A data brief on boron-doped crystals: change in volume per atom, distance to the site's neighbours and gap between filled and empty levels

The change in volume per atom, distance to the site's neighbours and gap between filled and empty levels shown for the following 6 boron-doped crystals were obtained by calculation, with rVV10 as the method and the unnamed code as the code.

```
crystal   crystal structure                     defect  change in volume (%)  mean distance to neighbours (Å)  gap between filled and empty levels (eV)
InSe               P6_3/mmc  B-doped, cell of 32 atoms                  -1.3                           2.2807                                      0.00
SnSe2             CdI2 type  B-doped, cell of 27 atoms                   0.4                           2.5811                                      0.00
C                      Fmmm  B-doped, cell of 48 atoms                   1.1                           1.4892                                      0.00
SnS2              CdI2 type  B-doped, cell of 27 atoms                  -1.7                           2.3880                                      0.03
GeSb2Te4                R3m  B-doped, cell of 28 atoms                  -1.1                           2.9209                                      0.11
Sb2Te3                 R-3m  B-doped, cell of 35 atoms                  -0.4                           3.1733                                      0.40
```

On the whole, the gap between filled and empty levels and the distance to the site's neighbours rise together: a larger gap between filled and empty levels mostly goes with a larger distance to the site's neighbours. One exception is B-doped SnS2. Its gap between filled and empty levels of 0.03 eV is larger than the 0.00 eV of B-doped SnSe2, but its distance to the site's neighbours, 2.3880 Å, is smaller than that of B-doped SnSe2, 2.5811 Å.